### Computed formation energy and Debye temperature of crystals that contain magnesium

Calculations with PBE in GPAW yield the formation energy and Debye temperature for 12 crystals that contain magnesium. These values make up the table. The column of mean atomic masses is taken from the formulas rather than computed.

| crystal | structure | formation energy (eV/atom) | mean atomic mass (u) | elastic Debye temperature (K) |
|---|---|---|---|---|
| MgZnAl4O8 | F-43m | -2.76 | 23.3 | 773.97 |
| Mg4SnPbO8 | F-43m | -2.07 | 39.4 | 480.01 |
| MgZnIn4O8 | F-43m | -1.68 | 48.4 | 436.57 |
| CaMgHf2P4 | P4/mmm | -0.97 | 68.2 | 395.20 |
| MgHgS2 | P3m1 | -0.80 | 72.3 | 214.66 |
| MgHg2Te2Se | P3m1 | -0.45 | 126.6 | 147.86 |
| Mg8SiGe3 | Pm-3m | -0.24 | 36.7 | 463.06 |
| Mg8Si3Ge | Pm-3m | -0.19 | 29.3 | 525.62 |
| LiMg2Ga | Heusler | -0.17 | 31.3 | 338.07 |
| MgAg3 | Cu3Au type | -0.17 | 87.0 | 235.72 |
| LaMg | CsCl type | -0.12 | 81.6 | 230.33 |
| MgAl | WC type | 0.04 | 25.6 | 389.01 |

The mean atomic mass mostly falls as the Debye temperature rises. The tendency does not hold for Mg4SnPbO8 and MgAl. Although the Debye temperature is higher for Mg4SnPbO8, at 480.01 K compared with 389.01 K, its mean atomic mass of 39.4 u is higher than the 25.6 u of MgAl. CaMgHf2P4 and MgAl have nearly the same Debye temperature, 395.20 K and 389.01 K. Their mean atomic masses differ clearly, at 68.2 u and 25.6 u.